## Calculated volumes per atom for crystals of space group C2/m that contain copper

The table lists the volumes per atom of 9 crystals of space group C2/m that contain copper, calculated with PET-OMat-S in UPET 0.3.1. The mean atomic mass is not a result of the calculations. It follows directly from the formula.

```
crystal        mean atomic mass (u)  volume per atom (Å³)
FeCuB8                           21                   7.8
K4AlCuF8                         28                  16.4
AlGaCu2O4                        36                  10.8
Sr2CaMgCu4P4                     51                  18.9
Mn2Cu3                           60                  12.6
ZnCu6                            64                  12.1
Sr2CaMgCu4As4                    66                  20.6
Sr2CaMgCu4Sb4                    82                  23.8
Zr2Cu                            82                  19.4
```

The volume per atom ranges from 7.8 Å³ for FeCuB8 to 23.8 Å³ for Sr2CaMgCu4Sb4. In most cases, a crystal with a higher mean atomic mass also has a larger volume per atom. ZnCu6 goes against this tendency. Its mean atomic mass is higher than that of K4AlCuF8 (64 u against 28 u), yet its volume per atom, 12.1 Å³, is smaller than the 16.4 Å³ of K4AlCuF8.